For 11 crystals that contain tungsten, the mean nearest-neighbour distance, formation energy and density were calculated with HSE06 in the unnamed code and are given in the table. Mean atomic masses are taken from the chemical formula and are not results of the calculations.

\begin{tabular}{lrrrrr}
\hline
crystal & structure & mean nearest-neighbour distance (Å) & mean atomic mass (u) & formation energy (eV/atom) & density (g/cm³) \\
\hline
Ti2W & Cmcm & 2.60 & 93.2 & 0.16 & 9.417 \\
W3Ge4 & I4/mmm & 2.64 & 120.3 & 0.07 & 13.318 \\
VW & CsCl type & 2.65 & 117.4 & -0.10 & 13.658 \\
Ta2RuW & Heusler & 2.76 & 161.7 & -0.41 & 16.612 \\
TiWSi4 & F222 & 2.49 & 57.3 & -0.45 & 6.997 \\
WMoSi4 & P4/mmm & 2.58 & 65.4 & -0.46 & 8.161 \\
HfTaWC3 & Imm2 & 2.21 & 96.6 & -0.54 & 14.435 \\
AlGaW2S8 & Cm & 2.31 & 60.1 & -0.60 & 5.210 \\
W3MoO12 & P4 & 1.80 & 52.5 & -2.05 & 6.346 \\
WO3 & P4/ncc & 1.81 & 58.0 & -2.12 & 7.021 \\
BaW2O6 & C2/m & 1.98 & 66.8 & -2.37 & 7.355 \\
\hline
\end{tabular}

Ta2RuW has the highest density of the table, 16.612 g/cm³, and AlGaW2S8 the lowest, 5.210 g/cm³. Where the density is higher, the mean atomic mass is usually higher too. This does not hold for TiWSi4 and AlGaW2S8. The density of TiWSi4 is higher, 6.997 g/cm³ against 5.210 g/cm³, while its mean atomic mass is lower, 57.3 u against 60.1 u. The lower density of AlGaW2S8 despite its heavier atoms follows from the volume per atom, which is 19.145 Å³ for AlGaW2S8 compared with 13.607 Å³ for TiWSi4. The extra volume more than offsets the extra mass. For the 3 crystals that contain oxygen, the density averages 6.907 g/cm³. The remaining crystals average 10.976 g/cm³.